Crystals that contain aluminium: calculated minimum direct gap and effective hole mass

The minimum direct gap and effective hole mass of 9 crystals that contain aluminium were obtained from LDA calculations performed with CP2K 2026.2 and are collected in the table. Prior to these calculations, the structures were relaxed with r2SCAN. The column for the mean atomic mass is given by the formula and does not depend on the calculations.

```
crystal          minimum direct gap (eV)  mean atomic mass (u)  hole mass (mₑ)
GaAlN2 (Cm)                         2.95                    31           0.617
GaAl3N4 (Cc)                        3.24                    26           0.597
Sc4AlIn3N8 (Pm)                     1.17                    41           0.476
Y7AlN8 (Cm)                         1.48                    48           0.448
Sc5Al3N8 (P3m1)                     1.80                    26           0.440
Al5SbAs3P (Cm)                      0.88                    51           0.342
GaAlP2 (Cm)                         1.53                    40           0.322
Al8SbAs7 (Pm)                       1.16                    54           0.281
Al5As4P (R3m)                       1.94                    47           0.256
```

The largest minimum direct gap in the table is found for GaAl3N4 (3.24 eV), and the smallest for Al5SbAs3P (0.88 eV). Where the mean atomic mass is higher, the minimum direct gap is mostly smaller. Al5As4P goes against this: its mean atomic mass is higher than that of GaAlP2 (47 u against 40 u), yet its minimum direct gap is larger (1.94 eV against 1.53 eV). The mean minimum direct gap is 2.57 eV for the 3 crystals that contain gallium and 1.41 eV for those that do not.